For 17 arsenic-doped crystals, the substitution energy and distance to the site's neighbours come from calculations with rVV10 in the unnamed plane-wave code. The table collects them.

| crystal | crystal structure | defect | substitution energy (eV) | mean distance to neighbours (Å) |
|---|---|---|---|---|
| WMo3Te6Se2 | Imm2 | As-doped, cell of 24 atoms | 1.1 | 2.58 |
| Sb2TeSe2 | R3m | As-doped, cell of 35 atoms | 1.2 | 2.98 |
| Ti3WTe8 | P-6m2 | As-doped, cell of 48 atoms | 0.5 | 2.58 |
| TaSe2 | P-6m2 | As-doped, cell of 36 atoms | 1.5 | 2.60 |
| Bi3SbTe5Se | R3m | As-doped, cell of 40 atoms | 1.1 | 2.92 |
| Mo2Te3Se | P3m1 | As-doped, cell of 36 atoms | 0.5 | 2.56 |
| Mo2TeSeS2 | P3m1 | As-doped, cell of 36 atoms | 1.1 | 2.58 |
| W2N3 | P6_3/mmc | As-doped, cell of 40 atoms | -0.2 | 2.65 |
| HgCN2 | P2_1/c | As-doped, cell of 32 atoms | 0.3 | 1.91 |
| W2Mo2TeS7 | P3m1 | As-doped, cell of 36 atoms | 2.0 | 2.58 |
| Hf2Te3Se | P3m1 | As-doped, cell of 24 atoms | 0.8 | 2.66 |
| Hf3Te4S2 | P3m1 | As-doped, cell of 36 atoms | 0.6 | 2.65 |
| SiTe2 | CdI2 type | As-doped, cell of 54 atoms | 0.5 | 2.53 |
| NbWSe4 | P-6m2 | As-doped, cell of 24 atoms | 1.6 | 2.61 |
| Mo4Te4Se3S | P3m1 | As-doped, cell of 36 atoms | 0.5 | 2.58 |
| W3MoTe4Se4 | Pm | As-doped, cell of 24 atoms | 0.5 | 2.66 |
| GeSb2Te2Se2 | – | As-doped, sheet, cell of 28 atoms | 0.5 | 2.78 |

The distance to the site's neighbours is largest for As-doped Sb2TeSe2 (2.98 Å) and smallest for As-doped HgCN2 (1.91 Å). No clear link between the substitution energy and the distance to the site's neighbours appears in these results. The mean distance to the site's neighbours is 2.89 Å for the 3 crystals that contain antimony, and 2.55 Å for the others.

The defects carry no charge. Their energies refer to the pure elements as the source and sink of atoms.